### Table of substitution energy and change in volume per atom for point defects in crystals that contain lanthanum

Listed below are the substitution energy and change in volume per atom of 9 point defects in crystals that contain lanthanum. The numbers come from calculations with PET-OMat-S as the method and UPET 0.3.1 as the code.

```
crystal,crystal structure,defect,substitution energy (eV),change in volume (%)
LaRhSi3,I4mm,"Sb-doped, cell of 25 atoms",0.6,2.70
LaAlO3,Imma,"Zn-doped, cell of 40 atoms",5.4,2.23
La2TiPbO6,R-3,"Sb-doped, cell of 40 atoms",5.1,1.46
La2Ti2O7,Fd-3m,"Sb-doped, cell of 44 atoms",4.7,0.93
La3CuGeSe7,P6_3,"As-doped, cell of 24 atoms",1.9,-0.08
LaSe,rock salt,"P-doped, cell of 32 atoms",0.4,-0.16
LaMg3,Fm-3m,"Nd-doped, cell of 32 atoms",0.0,-0.36
La3GaBr3,Pm-3m,"S-doped, cell of 28 atoms",-0.5,-0.64
LaMg2Al3,P6/mmm,"Cu-doped, cell of 36 atoms",-0.5,-1.64
```

The largest change in volume per atom in this set belongs to Sb-doped LaRhSi3 (2.70 %) and the smallest to Cu-doped LaMg2Al3 (−1.64 %). In most pairs of crystals, the one with the higher substitution energy also has the larger change in volume per atom. The tendency does not hold for Sb-doped La2TiPbO6 compared with Sb-doped LaRhSi3. With 5.1 eV its substitution energy is higher than the 0.6 eV of Sb-doped LaRhSi3, while its change in volume per atom of 1.46 % is smaller than 2.70 %. If only the 3 crystals that contain oxygen are taken, the mean change in volume per atom is 1.54 %. For the crystals that remain it is −0.03 %. All defects considered here are neutral. Their energies refer to atoms exchanged with the pure elements.